### Computed mean nearest-neighbour distance and density of states near the Fermi level for single layers that contain sulfur

The mean nearest-neighbour distance and density of states near the Fermi level shown here for 12 single layers that contain sulfur were not measured but calculated, with LDA as implemented in CP2K.

```
crystal,mean nearest-neighbour distance (Å),DOS within 0.2 eV of the Fermi level (states/eV per atom)
NaGaSeS,2.5463,1.26
TiSnSe2S2,2.4910,0.22
SiSnTe2S2,2.4824,0.32
Ge2Se3S,2.4760,0.23
TiSeS,2.4205,0.27
GaAgSeS,2.3995,0.66
MoS2,2.3862,0.44
TiMoS4,2.3821,0.55
MgSiS3,2.3526,0.30
MnSiS3,2.2849,0.42
ZnSiS3,2.2839,0.22
FeS,2.1308,0.48
```

No clear relation between the mean nearest-neighbour distance and the density of states near the Fermi level was evident in this table.